Calculated minimum direct gap and electron affinity of single layers

We begin with a table of 14 single layers. It shows the minimum direct gap and electron affinity of each crystal, calculated in GPAW with HSE06@PBE. These calculations start from crystal structures that had been relaxed with PBEsol.

| crystal | minimum direct gap (eV) | electron affinity (eV) |
|---|---|---|
| MgCl2 | 7.49 | 1.71 |
| Mg2PbBr6 | 4.59 | 3.13 |
| ZnSnCl6 | 4.57 | 4.41 |
| Mg2GeBr6 | 4.30 | 2.89 |
| Mg2SnBr6 | 3.99 | 3.00 |
| KBiCl4 | 3.88 | 4.40 |
| InBr | 2.94 | 2.41 |
| GaClO | 2.77 | 6.45 |
| InTe | 2.35 | 3.48 |
| GaIn2Te3 | 2.25 | 3.46 |
| PtSnSe4 | 1.86 | 4.45 |
| BiSb3Te2Se4 | 1.59 | 4.43 |
| Bi3SbSe6 | 1.55 | 4.80 |
| PbP | 1.04 | 4.53 |

There is a general tendency for the minimum direct gap to be smaller where the electron affinity is larger. The trend does not hold for ZnSnCl6 and InBr. Although the electron affinity of ZnSnCl6 is larger (4.41 eV compared with 2.41 eV), its minimum direct gap of 4.57 eV is larger than the 2.94 eV of InBr. If we separate the 4 crystals that contain magnesium from the rest, we find an average electron affinity of 2.68 eV for this group and 4.28 eV for the remaining crystals. Compare ZnSnCl6 with BiSb3Te2Se4. With an electron affinity of 4.41 eV and 4.43 eV respectively, they are very close in this respect, whereas the minimum direct gap is 4.57 eV for ZnSnCl6 and 1.59 eV for BiSb3Te2Se4. Of the crystals in the table, GaClO has the largest electron affinity, 6.45 eV, and MgCl2 has the smallest, 1.71 eV.